This table records the change in volume per atom, substitution energy and distance to the site's neighbours calculated for 11 point defects in crystals that contain hafnium. SevenNet was used with SevenNet-l3i5 throughout.

\begin{tabular}{lrrrrr}
\hline
crystal & crystal structure & defect & change in volume (\%) & substitution energy (eV) & mean distance to neighbours (Å) \\
\hline
ZrHfGe2O8 & I-4 & Al-doped, cell of 24 atoms & -0.06 & -1.570 & 1.81 \\
Hf2SiSnO8 & I-4m2 & Sb-doped, cell of 48 atoms & 0.02 & 0.908 & 1.89 \\
SrHfO3 & I4/mcm & Zr-doped, cell of 40 atoms & 0.42 & 0.811 & 2.11 \\
HfTiO4 & Pmc2\_1 & In-doped, cell of 24 atoms & 5.18 & 5.952 & 2.12 \\
HfTiCN & R3m & B-doped, cell of 28 atoms & 0.74 & 1.289 & 2.27 \\
HfNbCN & P3m1 & O-doped, cell of 36 atoms & 0.12 & -1.332 & 2.32 \\
Hf3TaC4 & R-3m & B-doped, cell of 32 atoms & 0.46 & 0.903 & 2.34 \\
ZrHf2CN & R3m & B-doped, cell of 35 atoms & 1.17 & 2.075 & 2.35 \\
Hf3CN2 & C2/c & F-doped, cell of 36 atoms & 0.43 & 0.216 & 2.38 \\
HfCo2 & cubic Laves & Fe-doped, cell of 24 atoms & 0.45 & 0.007 & 2.42 \\
Zr2Hf3Sn & Pmm2 & Sc-doped, cell of 24 atoms & -0.09 & -0.020 & 3.20 \\
\hline
\end{tabular}

Crystals with a higher substitution energy mostly had a larger change in volume per atom as well. One counterexample was Sb-doped Hf2SiSnO8, whose substitution energy of 0.908 eV was higher than that of Fe-doped HfCo2, at 0.007 eV. Its change in volume per atom, 0.02 %, was nevertheless smaller than the 0.45 % found for Fe-doped HfCo2. The largest change in volume per atom in the table, 5.18 %, was found for In-doped HfTiO4. The smallest, -0.09 %, was found for Sc-doped Zr2Hf3Sn.